The table below lists the band gap and formation energy of 12 crystals of space group P3m1 that contain magnesium, all calculated with PBEsol in VASP 6.6.1.

```
crystal,band gap (eV),formation energy (eV/atom)
MgHg7O8,0.000,-0.52
MgHg2S3,0.212,-0.58
MgNiCu,0.000,0.12
BaMg2AsP,1.031,-0.95
Mg7CdO8,1.246,-2.48
MgCd7O8,0.000,-1.21
Mg5PbS6,1.460,-1.21
MgZn7O8,0.861,-1.64
MgHgNF,0.000,-0.79
MgZnSbI,0.000,-0.25
Ca2Mg4Bi3P,0.483,-0.63
Sr3CaMg8,0.000,-0.10
```

The highest formation energy in the table belongs to MgNiCu (0.12 eV/atom), the lowest to Mg7CdO8 (−2.48 eV/atom). There is a general tendency in the table for the formation energy to be lower when the band gap is larger.

The trend does not hold for MgHg2S3 and MgCd7O8. With 0.212 eV, MgHg2S3 has the larger band gap (against 0.000 eV for MgCd7O8), but its formation energy is higher: −0.58 eV/atom against −1.21 eV/atom. Averaged over the 4 crystals that contain oxygen, the formation energy is −1.46 eV/atom. For the remaining crystals the mean is −0.55 eV/atom. The series MgZn7O8 −1.64 eV/atom, MgCd7O8 −1.21 eV/atom, MgHg7O8 −0.52 eV/atom replaces a single element by the next one down its group, and each step raises the formation energy. With PBEsol, calculated band gaps tend to come out smaller than those found in measurements.